### Crystals that contain rhodium: shear modulus, transverse speed of sound and elastic constant C44

The table lists the shear modulus, transverse speed of sound and elastic constant C44 of 9 crystals that contain rhodium, calculated with r2SCAN in the unnamed plane-wave code. The calculations do not provide the mean atomic mass. It is obtained from the formula of each crystal.

| crystal | shear modulus (GPa) | transverse speed of sound (km/s) | C44 (GPa) | mean atomic mass (u) |
|---|---|---|---|---|
| ScRh (CsCl type) | 58.4 | 2.805 | 58 | 74 |
| Nb6CoRh (Pm-3) | 90.6 | 3.176 | 68 | 90 |
| LiIn2Rh (Heusler) | 41.7 | 2.236 | 71 | 85 |
| TiNbRhMo (F-43m) | 94.2 | 3.235 | 73 | 85 |
| GaRh5P (P4/mmm) | 87.7 | 2.892 | 95 | 88 |
| V6CoRh (Pm-3) | 116.3 | 3.926 | 96 | 58 |
| RhSi (P2_13) | 95.5 | 3.357 | 103 | 65 |
| LiAl2Rh (Heusler) | 65.9 | 3.610 | 107 | 41 |
| VRh3 (Cu3Au type) | 171.5 | 3.928 | 213 | 90 |

The transverse speed of sound mostly increases with the elastic constant C44, so a higher elastic constant C44 usually means a higher transverse speed of sound. The tendency does not hold for LiIn2Rh and ScRh. Although LiIn2Rh has a higher elastic constant C44, 71 GPa compared with 58 GPa, its transverse speed of sound of 2.236 km/s is lower than the 2.805 km/s of ScRh. With elastic constant C44 values of 95 GPa and 96 GPa, GaRh5P and V6CoRh are close in elastic constant C44. Their transverse speed of sound values, 2.892 km/s and 3.926 km/s, are clearly apart. Across the table, the elastic constant C44 spans from 58 GPa for ScRh up to 213 GPa for VRh3.